We report here the band gaps of 13 crystals that contain silicon, as calculated at the PBEsol0 level in the unnamed code. Structural relaxation had been performed separately, using PBE, before the properties were calculated. Mean atomic masses were computed from the chemical formulae and do not depend on the calculations.

| crystal | band gap (eV) | mean atomic mass (u) |
|---|---|---|
| Sc2SiGeO7 (Cm) | 7.1 | 27.5 |
| Y2SiGeO7 (Cm) | 6.8 | 35.5 |
| La2SiGeO7 (Cm) | 6.6 | 44.6 |
| Al2SiGeO7 (Cm) | 6.0 | 24.2 |
| Na4SiGeO6 (Cm) | 5.6 | 24.1 |
| Ga2SiGeO7 (Cm) | 5.0 | 32.0 |
| Na4SiGeSO5 (Cm) | 4.9 | 25.4 |
| In2SiGeO7 (Cm) | 4.6 | 40.2 |
| Na4SiGeS4O2 (Cm) | 4.3 | 29.4 |
| Na4SiGeS6 (Cm) | 4.1 | 32.1 |
| Na4SiGeS5O (Cm) | 3.9 | 30.7 |
| MgSiN2 (R3m) | 3.4 | 20.1 |
| SiGe (P3m1) | 1.6 | 50.4 |

The largest band gap in the table is that of Sc2SiGeO7 (7.1 eV), and the smallest is that of SiGe (1.6 eV). The mean atomic mass gives no useful indication of the band gap for the crystals listed here.

Of the crystals in the table, 10 contain oxygen. Their mean band gap is 5.5 eV, whereas the remaining crystals average 3.0 eV. The series Al2SiGeO7 6.0 eV, Ga2SiGeO7 5.0 eV, In2SiGeO7 4.6 eV differs only in one element, taken successively down a group, and the band gap falls monotonically along it.